## Formation energy, maximum atomic spin moment and density of crystals of space group P-3m1

Listed below are 11 crystals of space group P-3m1 with their formation energy, maximum atomic spin moment and density, as calculated with PBEsol in VASP.

| crystal | formation energy (eV/atom) | max. spin moment of an atom (μB) | density (g/cm³) |
|---|---|---|---|
| YbGdAl2O6 | -3.3573 | 6.8 | 6.86 |
| MgMnTe2 | -0.3828 | 4.2 | 5.65 |
| CrPtTe4 | -0.2932 | 2.9 | 8.52 |
| V2Ge2Te5 | -0.0950 | 2.0 | 6.59 |
| MnFe2 | 0.0623 | 2.0 | 8.63 |
| Cr3CN2 | -0.3091 | 1.9 | 6.52 |
| Sr3Ti2RuO9 | -2.8434 | 1.3 | 5.64 |
| LiFeS2 | -0.7978 | 0.9 | 3.83 |
| CeY2H9 | -0.6100 | 0.8 | 5.20 |
| ZnCu2PbO4 | -0.7163 | 0.2 | 6.88 |
| Al2Ni9Ge | -0.4118 | 0.2 | 8.30 |

The formation energy of a crystal here gave no useful indication of its maximum atomic spin moment.